### Calculated density and Debye temperature of crystals of space group Cmmm that contain oxygen

Values of density and Debye temperature for 10 crystals of space group Cmmm that contain oxygen are given below. They were calculated with SevenNet at the SevenNet-l3i5 level.

```
crystal,density (g/cm³),elastic Debye temperature (K)
Na7InO4,2.693,272
TaInS2O2,6.338,321
Ir3RuO8,10.178,414
TaNbO4,7.674,438
ZrTeO4,5.577,466
BaSrHf2O6,7.770,470
ZrHf2SnO8,7.480,490
Ba3Zr2SnO9,6.263,502
Zr2HfSiO8,6.097,597
SiGeO4,5.189,873
```

The highest density is found for Ir3RuO8, with 10.178 g/cm³. The lowest is found for Na7InO4, with 2.693 g/cm³. The density does not follow the Debye temperature in any clear way in these data.

Not all of these crystals are known to be makeable. The calculations do not settle this, and some exist only on paper.